The work function and surface energy given here for 12 films with (11-20) faces were calculated, with PBEsol as the method and Quantum ESPRESSO as the code.

```
crystal            crystal structure    film  work function (eV)  surface energy (J/m²)
AuPd(11-20)                     R-3m   7.1 Å                5.00                  1.645
AlNi2AuSb2(11-20)                R3m   8.3 Å                4.72                  1.047
IrRu(11-20)                     R-3m   8.0 Å                4.68                  3.419
FeSe(11-20)                NiAs type   3.7 Å                4.63                  0.416
Fe2Ni2AsP(11-20)                R-3m   3.7 Å                4.62                  1.522
InBSbN(11-20)                   P3m1   5.4 Å                4.60                  0.480
FeCo6(11-20)                    R-3m   4.9 Å                4.46                  2.846
Ag(11-20)                       R-3m   4.3 Å                4.44                  1.194
FeCo(11-20)                     R-3m   6.2 Å                4.37                  2.776
Na2LiSbO4(11-20)               P-6m2   7.2 Å                4.34                  0.231
Al(11-20)                        hcp  11.4 Å                4.11                  1.126
NaRhO2(11-20)                   R-3m   9.4 Å                3.65                  1.919
```

The surface energy does not follow the work function in any clear way in this set.